Crystals of space group Imm2: band gaps

Below you'll find band gaps for 8 crystals of space group Imm2. These are calculated values. I used VASP with HSE06. All crystal structures come from an earlier relaxation with r2SCAN. I didn't calculate the mean atomic mass. It's taken from the formula of each crystal.

```
crystal,mean atomic mass (u),band gap (eV)
Mg5ZnCdSe7,60.9,1.185
Ga2InAs2P,72.5,1.322
Ga2InSbP2,73.0,0.757
AlIn2SbP2,73.4,1.041
Ga3Sb2As,87.9,0.757
Sc2GeTe3Se,89.2,0.784
SnPb2Te2Se,144.5,0.559
Hg3Te2Se,156.0,0.000
```

Hg3Te2Se has the smallest band gap here, 0.000 eV. At the other end is Ga2InAs2P, with 1.322 eV. Band gap and mean atomic mass tend to go opposite ways. Where the band gap is larger, the mean atomic mass is usually lower. Ga2InSbP2 and Sc2GeTe3Se are a counterexample. With 0.784 eV against 0.757 eV, Sc2GeTe3Se has the larger band gap. But its mean atomic mass is higher: 89.2 u, against 73.0 u for Ga2InSbP2. I split the table. The 3 crystals that contain tellurium average 0.448 eV in band gap. The remaining ones average 1.012 eV.